Table contents: surface energy and mean nearest-neighbour distance of 10 films with (10-10) faces, from SevenNet-l3i5 calculations performed with SevenNet 0.13.0.

```
crystal         crystal structure    film  surface energy (J/m²)  mean nearest-neighbour distance (Å)
Rb2SnF6(10-10)              P-3m1  10.7 Å                  0.180                                2.208
MgTe(10-10)             NiAs type   7.2 Å                  0.258                                2.952
InAs(10-10)              wurtzite  14.9 Å                  0.417                                2.650
MgZnSe2(10-10)             P6_3mc  10.6 Å                  0.465                                2.462
Zr3Te2S(10-10)                R32   7.4 Å                  0.686                                2.714
RhBi(10-10)             NiAs type  14.5 Å                  0.693                                2.767
Sc(10-10)                     hcp  14.4 Å                  1.216                                3.200
Cu(10-10)                     hcp  13.1 Å                  1.448                                2.525
TiMoN2(10-10)               P-3m1   7.4 Å                  1.556                                2.076
Ti(10-10)                  P6/mmm  14.5 Å                  1.631                                2.643
```

Among the listed crystals, surface energy is highest for Ti(10-10) (1.631 J/m²) and lowest for Rb2SnF6(10-10) (0.180 J/m²). Surface energy and mean nearest-neighbour distance show no systematic correlation here.